**Band gaps of crystals of space group R3 that contain oxygen**

Below are 10 crystals of space group R3 that contain oxygen with their band gaps. The values come from r2SCAN calculations run in VASP. Relaxation of the structures was done earlier, using PBE. No calculation lies behind the mean atomic mass. It follows directly from the formula. These results say nothing about whether each crystal can actually be made. Some are known only from calculations.

| crystal | band gap (eV) | mean atomic mass (u) |
|---|---|---|
| Al3Ga4InO12 | 3.717 | 33.33 |
| Li2NbAsO6 | 3.218 | 27.77 |
| Na3VH6O7 | 4.252 | 14.00 |
| TaNbAg2O6 | 2.296 | 58.56 |
| TiFe2BiO6 | 0.000 | 46.45 |
| Na3TaH6O7 | 4.903 | 21.64 |
| Li2TaSbO6 | 3.569 | 41.26 |
| Li2TaAsO6 | 3.377 | 36.57 |
| Sc2AlBiO6 | 2.934 | 42.19 |
| Na3NbH6O7 | 5.053 | 16.47 |

Among these crystals, Na3NbH6O7 has the largest band gap (5.053 eV) and TiFe2BiO6 the smallest band gap (0.000 eV). The mean atomic mass mostly runs against the band gap. A larger band gap usually comes with a lower mean atomic mass. Not every crystal fits. Li2TaSbO6 has the larger band gap (3.569 eV, against 3.218 eV for Li2NbAsO6) but the higher mean atomic mass (41.26 u, against 27.77 u). Down the group, the band gap does not move in one direction: Na3VH6O7 4.252 eV, Na3NbH6O7 5.053 eV, Na3TaH6O7 4.903 eV. The mean band gap is 4.736 eV for the 3 crystals that contain sodium and 2.730 eV for all others.